# Overview of transverse speed of sound and lattice parameter a for crystals of space group P-43m that contain gold

I've put the transverse speed of sound and lattice parameter a of 10 crystals of space group P-43m that contain gold into the table below. The figures come from PET-OMAD-S calculations run in UPET 0.3.1.

```json
[
  {"crystal": "Mg4Ag3AuSb4", "transverse speed of sound (km/s)": 1.555, "a (Å)": 6.47},
  {"crystal": "In7CuAu4", "transverse speed of sound (km/s)": 0.981, "a (Å)": 6.45},
  {"crystal": "Lu3ScAu4Sn4", "transverse speed of sound (km/s)": 1.920, "a (Å)": 6.53},
  {"crystal": "Al3Ga5Au4", "transverse speed of sound (km/s)": 1.377, "a (Å)": 6.04},
  {"crystal": "In7Au4Sn", "transverse speed of sound (km/s)": 1.167, "a (Å)": 6.55},
  {"crystal": "YScGaAu", "transverse speed of sound (km/s)": 1.844, "a (Å)": 6.89},
  {"crystal": "In7Au4Sb", "transverse speed of sound (km/s)": 1.137, "a (Å)": 6.56},
  {"crystal": "Cd4AgAu3Sb4", "transverse speed of sound (km/s)": 1.128, "a (Å)": 6.55},
  {"crystal": "Mg4AgAu3Sb4", "transverse speed of sound (km/s)": 1.605, "a (Å)": 6.46},
  {"crystal": "LuSc3Au4Sn4", "transverse speed of sound (km/s)": 2.075, "a (Å)": 6.46}
]
```

I can't see any clear relation between transverse speed of sound and lattice parameter a in this table. YScGaAu has the largest lattice parameter a in the table, at 6.89 Å, and Al3Ga5Au4 the smallest, at 6.04 Å.